Table of change in volume per atom and gap between filled and empty levels for point defects in crystals that contain iodine

Here we list change in volume per atom and gap between filled and empty levels for 8 point defects in crystals that contain iodine. The calculations used r2SCAN+D3(BJ) and were run in VASP 6.6.1.

```
crystal	crystal structure	defect	change in volume (%)	gap between filled and empty levels (eV)
CdHgI4	P-4m2	25% Te	-4.75	0.000
Ga2SnI6	R3	Bi-doped, cell of 36 atoms	0.01	0.000
SbI3	R-3	As-doped, cell of 32 atoms	-1.19	2.206
SbSeI	Pnma	12.5% Te	-0.39	0.251
MgI2	CdI2 type	Se-doped, cell of 27 atoms	-0.62	0.809
Bi2TeI	R-3m	25% Cl	-1.27	0.000
SbSI	Pnma	Mg-doped, cell of 24 atoms	-0.29	0.000
Li4PbSe2I2	P4/mmm	25% Sb	1.44	0.724
```

The change in volume per atom does not follow the gap between filled and empty levels in any clear way in these data.